### A look at work function and density of states near the Fermi level in films with (11-20) faces

Here are 10 films with (11-20) faces, each with its work function and density of states near the Fermi level. The numbers come from calculations with r2SCAN, run in VASP. The crystal structures were relaxed beforehand with PBE.

```
crystal           crystal structure                   film  work function (eV)  DOS within 0.2 eV of the Fermi level (states/eV per atom)
Ti2SnC(11-20)              P6_3/mmc                  7.9 Å                3.73                                                       0.54
Ta2Nb2CN3(11-20)               P3m1                  4.5 Å                4.11                                                       0.78
BaSi2(11-20)              CdI2 type                 10.2 Å                3.03                                                       0.27
TaVC2(11-20)                      –  9 Å, V at the surface                4.09                                                       0.41
BaPtSb(11-20)                 P-6m2                 11.5 Å                3.58                                                       0.63
InTl(11-20)                    R-3m                  7.0 Å                3.77                                                       0.47
Re(11-20)                       hcp                  8.3 Å                4.50                                                       0.73
ZrTi3N4(11-20)                 R-3m                  4.6 Å                2.98                                                       0.47
ZrWN2(11-20)                  P-6m2                  7.3 Å                2.77                                                       0.29
ZrHfN2(11-20)                 P-6m2                  4.8 Å                3.79                                                       0.63
```

At the top of the density of states near the Fermi level scale sits Ta2Nb2CN3(11-20), with 0.78 states/eV per atom. At the bottom sits BaSi2(11-20), with 0.27 states/eV per atom. There is a clear tendency here. The density of states near the Fermi level is usually higher when the work function is larger. The tendency does not hold for TaVC2(11-20) and BaPtSb(11-20). Of the two, TaVC2(11-20) has the larger work function, at 4.09 eV compared with 3.58 eV. But its density of states near the Fermi level of 0.41 states/eV per atom is lower than the 0.63 states/eV per atom of BaPtSb(11-20). Ta2Nb2CN3(11-20) and TaVC2(11-20) have nearly the same work function, 4.11 eV and 4.09 eV. Their density of states near the Fermi level differs clearly, 0.78 states/eV per atom against 0.41 states/eV per atom.